Below are the maximum shift of a host atom and outward shift of the neighbours of 14 point defects in crystals that contain cadmium. All values come from calculations with Stillinger-Weber in LAMMPS 22 Jul 2025.

| crystal | crystal structure | defect | max. shift of a host atom (Å) | mean outward shift of neighbours (Å) |
|---|---|---|---|---|
| Zn3Cd3SeS5 | P3m1 | Cd vacancy (site 1 of 3), cell of 35 atoms | 0.5 | -0.467 |
| ZnCd2Te2Se | P3m1 | Zn vacancy, cell of 23 atoms | 0.5 | -0.389 |
| Zn4Cd2Te3S3 | Cm | Cd vacancy (next to 2 S and 2 Te), cell of 35 atoms | 0.5 | -0.182 |
| Zn5CdS6 | P3m1 | Zn vacancy (site 3 of 5), cell of 47 atoms | 0.3 | -0.324 |
| ZnCd4Te3S2 | R3m | S-on-Te antisite (next to 3 Cd and 1 Zn), cell of 30 atoms | 0.3 | -0.192 |
| Cd5Te4S | R3m | Cd vacancy (site 2 of 5), cell of 29 atoms | 0.2 | 0.182 |
| Zn2Cd2SeS3 | Pm | S vacancy (site 1 of 3), cell of 31 atoms | 0.1 | -0.065 |
| Cd2SeS | R3m | S-on-Se antisite (site 2 of 2), cell of 32 atoms | 0.1 | -0.054 |
| Cd3SeS2 | P31m | Se vacancy, cell of 35 atoms | 0.0 | -0.032 |
| Cd6Se5S | Cm | Cd vacancy (site 4 of 6), cell of 23 atoms | 0.0 | 0.007 |
| Cd2HgSeS2 | P3m1 | Hg-on-Cd antisite (next to 1 S and 3 Se), cell of 24 atoms | 0.0 | 0.009 |
| CdHg3Te3Se | Pmm2 | Hg-on-Cd antisite, cell of 32 atoms | 0.0 | -0.005 |
| Cd5HgS6 | P3m1 | Hg-on-Cd antisite (site 4 of 5), cell of 36 atoms | 0.0 | 0.007 |
| ZnCd2HgTe4 | P3m1 | Hg-on-Cd antisite (site 2 of 2), cell of 32 atoms | 0.0 | -0.004 |

At 0.182 Å, the outward shift of the neighbours of the Cd vacancy in Cd5Te4S is the largest in the set. That of the Cd vacancy in Zn3Cd3SeS5, -0.467 Å, is the smallest. Where the maximum shift of a host atom is larger, the outward shift of the neighbours is usually smaller.

Compare the Cd vacancy in Cd5Te4S and the Se vacancy in Cd3SeS2. Although the maximum shift of a host atom of the Cd vacancy in Cd5Te4S is larger (0.2 Å against 0.0 Å), its outward shift of the neighbours (0.182 Å) is larger than the -0.032 Å of the Se vacancy in Cd3SeS2. On average, the outward shift of the neighbours is -0.232 Å for the 7 crystals that contain zinc and 0.016 Å for the rest.